Below are GFN1-xTB values of change in volume per atom, maximum gap near the Fermi level and distance to the site's neighbours for 13 point defects in crystals that contain sulfur, obtained with tblite.

| crystal | crystal structure | defect | change in volume (%) | max. gap near the Fermi level (eV) | mean distance to neighbours (Å) |
|---|---|---|---|---|---|
| W3MoS8 | Pmm2 | Se-doped, cell of 24 atoms | 0.572 | 1.530 | 2.541 |
| WSeS | R3m | Te-doped, cell of 36 atoms | 1.377 | 1.338 | 2.711 |
| WMoSeS3 | P3m1 | 8.33% Cl | 1.893 | 1.045 | 2.603 |
| MoS2 | P6_3/mmc | As-doped, +0.75% biaxial strain in the (0001) plane, cell of 24 atoms | −0.593 | 0.917 | 2.635 |
| W2SeS3 | R3m | Sb-doped, cell of 24 atoms | −0.830 | 0.867 | 2.742 |
| Mo2SeS3 | P3m1 | 8.33% Sb | −2.594 | 0.708 | 2.834 |
| WMoSe3S | P3m1 | As-doped, −2% biaxial strain in the (0001) plane, cell of 24 atoms | −2.263 | 0.463 | 2.556 |
| Mo3TeSe4S | Cm | Sb-doped, cell of 27 atoms | −2.240 | 0.428 | 2.753 |
| WMoSe2S2 | P-6m2 | Sb-doped, cell of 24 atoms | −1.522 | 0.407 | 2.755 |
| W2Se3S | C2/m | 8.33% Cl | 0.150 | 0.388 | 2.542 |
| Mo3SeS5 | Cm | 10% Cl | 3.339 | 0.376 | 2.819 |
| TiS2 | I4_1/amd | Sc-doped, cell of 24 atoms | 0.295 | 0.248 | 2.430 |
| MoSeS | R3m | 25% Cl | 2.604 | 0.226 | 2.910 |

No clear trend links the change in volume per atom to the maximum gap near the Fermi level for these crystals. Mo3SeS5 with 10% Cl has the largest change in volume per atom (3.339 %), Mo2SeS3 with 8.33% Sb the smallest (−2.594 %).